## Summary of density and formation energy in crystals of space group P-3m1

The table lists density and formation energy for 19 crystals of space group P-3m1, calculated with PET-OMAD-S in UPET 0.3.1.

| crystal | density (g/cm³) | formation energy (eV/atom) |
|---|---|---|
| NbSiC2 | 5.17 | 0.167 |
| Ga2InBi3 | 9.09 | 0.093 |
| TiAg | 7.76 | 0.016 |
| MgB2C2 | 3.17 | −0.030 |
| Cu5AgSn6 | 8.33 | −0.049 |
| Cu5AuSn6 | 8.97 | −0.092 |
| Al2SbAs | 5.09 | −0.107 |
| InAu2Sn | 11.78 | −0.218 |
| HgPb2Te3 | 8.86 | −0.246 |
| MgZn2N2 | 5.64 | −0.288 |
| Li13Ge5 | 2.86 | −0.377 |
| Y3Mg2Sn | 4.67 | −0.378 |
| SnPb2Te2Se | 7.76 | −0.396 |
| BaPb2As2 | 7.36 | −0.411 |
| Y3ZnTl2 | 8.30 | −0.435 |
| Zn2PbSe2S | 7.16 | −0.448 |
| Mg3P2 | 2.33 | −0.644 |
| V4AsPC2 | 6.21 | −0.716 |
| ZrTi2N3 | 6.27 | −1.928 |

In this set, the density does not follow the formation energy in any clear way. Of all entries, NbSiC2 has the highest formation energy, at 0.167 eV/atom, and ZrTi2N3 the lowest, at −1.928 eV/atom.